**Mean nearest-neighbour distance, density, formation energy and minimum optical phonon frequency of crystals of space group P4/mmm**

The table below lists the mean nearest-neighbour distance, density, formation energy and minimum optical phonon frequency of 8 crystals of space group P4/mmm, calculated with r2SCAN in VASP.

| crystal | mean nearest-neighbour distance (Å) | density (g/cm³) | formation energy (eV/atom) | min. optical phonon at Γ (cm⁻¹) |
|---|---|---|---|---|
| AlH2F | 1.71 | 1.9 | -1.2959 | 241.6 |
| ScNbC2 | 2.25 | 5.8 | -0.7633 | 109.3 |
| AgPd2Sn | 2.81 | 10.8 | -0.3099 | 68.6 |
| NbCo2Ir | 2.63 | 13.0 | -0.2448 | 151.8 |
| Ga2TeS | 2.79 | 5.7 | -0.2447 | -141.9 |
| Al3Co | 2.52 | 4.2 | -0.2411 | 120.8 |
| Hg2Pt | 2.81 | 14.6 | -0.0821 | 51.4 |
| In2Co | 2.66 | 8.3 | 0.0346 | 80.0 |

On the whole, the minimum optical phonon frequency tends to be lower where the mean nearest-neighbour distance is larger. NbCo2Ir and ScNbC2 go against this. The mean nearest-neighbour distance of NbCo2Ir is larger (2.63 Å against 2.25 Å), but its minimum optical phonon frequency is higher than that of ScNbC2 (151.8 cm⁻¹ against 109.3 cm⁻¹). Although Ga2TeS and Hg2Pt are close in mean nearest-neighbour distance (2.79 Å against 2.81 Å), their minimum optical phonon frequencies are well apart, at -141.9 cm⁻¹ and 51.4 cm⁻¹. In the phonon table, a negative frequency stands for an imaginary one. It means the structure is not stable in this form.